The table lists the elastic constant C33, volume per atom and elastic constant C13 of 18 crystals of space group P-6m2 that contain oxygen, calculated with MACE-MPA-0 in MACE.

| crystal | C33 (GPa) | volume per atom (Å³) | C13 (GPa) |
|---|---|---|---|
| Lu2GaInO6 | 217.9 | 13.07 | 118.30 |
| Y2CrCoO6 | 212.8 | 12.73 | 131.48 |
| RbCa4AsO3 | 29.7 | 24.96 | 11.31 |
| MgHfIn2O6 | 192.2 | 13.09 | 91.50 |
| AlGaIn2O4 | 360.5 | 12.97 | 35.12 |
| ZnCdO2 | 150.0 | 14.17 | 93.31 |
| KZn4PO3 | 88.7 | 16.43 | 29.64 |
| ScTaCO | 452.9 | 11.30 | 144.66 |
| ScGaIn2O6 | 228.6 | 12.63 | 95.58 |
| KZn4SbO3 | 62.6 | 18.54 | 23.57 |
| ZnIn2GeO6 | 96.5 | 12.50 | 91.96 |
| MgIn2SiO6 | 145.8 | 11.84 | 102.50 |
| AlGaAg2O4 | 439.1 | 12.02 | 67.04 |
| Y2MnCrO6 | 217.4 | 12.97 | 125.98 |
| Na2CdSnO4 | 80.3 | 15.44 | 31.23 |
| Sc2CdSnO6 | 92.2 | 13.65 | 79.49 |
| La2InBiO6 | 146.0 | 17.09 | 79.59 |
| Na2SrSnO4 | 141.7 | 16.61 | 26.97 |

Crystals with a larger volume per atom tend to have a lower elastic constant C13. The trend does not hold for Lu2GaInO6 against AlGaAg2O4. Although Lu2GaInO6 has a larger volume per atom, 13.07 Å³ compared with 12.02 Å³, its elastic constant C13 of 118.30 GPa is higher than the 67.04 GPa of AlGaAg2O4. Lu2GaInO6 and AlGaIn2O4 have nearly the same volume per atom, 13.07 Å³ and 12.97 Å³, but clearly different elastic constants C13, 118.30 GPa and 35.12 GPa.